## Nitrogen-doped crystals compared by substitution energy, maximum gap near the Fermi level, distance to the site's neighbours and maximum atomic spin moment

The table lists substitution energy, maximum gap near the Fermi level, distance to the site's neighbours and maximum atomic spin moment for 14 nitrogen-doped crystals, all calculated with PBEsol in VASP.

| crystal | crystal structure | defect | substitution energy (eV) | max. gap near the Fermi level (eV) | mean distance to neighbours (Å) | max. spin moment of an atom (μB) |
|---|---|---|---|---|---|---|
| LiAlO2 | R-3m | N-doped, −0.75% biaxial strain in the (0001) plane, cell of 28 atoms | 5.9 | 5.519 | 2.020 | 0.47 |
| Li3PO4 | Pmn2_1 | N-doped, cell of 32 atoms | 5.4 | 4.351 | 1.622 | 0.52 |
| SiO2 | P4_2/mnm | N-doped, cell of 24 atoms | 4.6 | 4.349 | 1.804 | 0.53 |
| AlGaO3 | R32 | N-doped, cell of 40 atoms | 5.1 | 2.785 | 1.978 | 0.49 |
| Si2SnO6 | C2 | N-doped, cell of 36 atoms | 5.1 | 2.482 | 1.771 | 0.49 |
| LiTaO3 | Cmcm | N-doped, cell of 30 atoms | 5.3 | 2.308 | 1.967 | 0.49 |
| Si3SnO8 | Cmmm | N-doped, cell of 48 atoms | 4.2 | 2.034 | 1.870 | 0.57 |
| KLaTi2O6 | P4/mmm | N-doped, cell of 40 atoms | 5.4 | 1.408 | 1.921 | 0.39 |
| TiSiC2 | P3m1 | N-doped, −1.5% biaxial strain in the (0001) plane, cell of 32 atoms | -2.8 | 0.939 | 1.939 | 0.12 |
| Bi2SO2 | I4/mmm | N-doped, cell of 25 atoms | 4.1 | 0.871 | 2.235 | 0.13 |
| GeO2 | P4_2/mnm | N-doped, cell of 24 atoms | 4.3 | 0.704 | 1.916 | 0.56 |
| VPbO3 | P4mm | N-doped, cell of 30 atoms | 2.5 | 0.649 | 1.648 | 0.84 |
| KS | P-62m | N-doped, cell of 36 atoms | 3.3 | 0.645 | 1.676 | 0.41 |
| WMoO6 | P4cc | N-doped, cell of 32 atoms | 4.8 | 0.249 | 1.809 | 0.41 |

As a rule, a larger maximum gap near the Fermi level goes with a higher substitution energy in this table. N-doped SiO2 runs against this: its maximum gap near the Fermi level is larger than that of N-doped KLaTi2O6 (4.349 eV against 1.408 eV), yet its substitution energy, 4.6 eV, is lower than the 5.4 eV of N-doped KLaTi2O6. Looking at the substitution energy alone, the range runs from -2.8 eV for N-doped TiSiC2 to 5.9 eV for N-doped LiAlO2.

The defects are neutral, and their energies are for atoms exchanged with the pure elements.